### Crystals with the zinc-blende structure: band gap and lattice parameter a

Calculations with revTPSS in VASP gave the band gap and lattice parameter a of the 14 crystals with the zinc-blende structure in this table.

```
crystal	band gap (eV)	a (Å)
PtSi	0.00	5.372
InAs	0.00	6.120
GeSn	0.00	6.139
GePb	0.00	6.372
PtGe	0.00	5.560
TiGe	0.15	5.789
SiGe	0.52	5.565
SnC	0.54	5.063
BAs	1.08	4.786
SiC	1.19	4.357
AlSb	1.23	6.180
AlAs	1.46	5.686
ZnTe	1.53	6.074
AlP	1.59	5.481
```

Across AlP 1.59 eV, AlAs 1.46 eV, AlSb 1.23 eV, where one element moves down its group, the band gap drops step by step. No clear link between band gap and lattice parameter a appears in these data. The 3 crystals that contain aluminium have a mean band gap of 1.43 eV, the others one of 0.46 eV.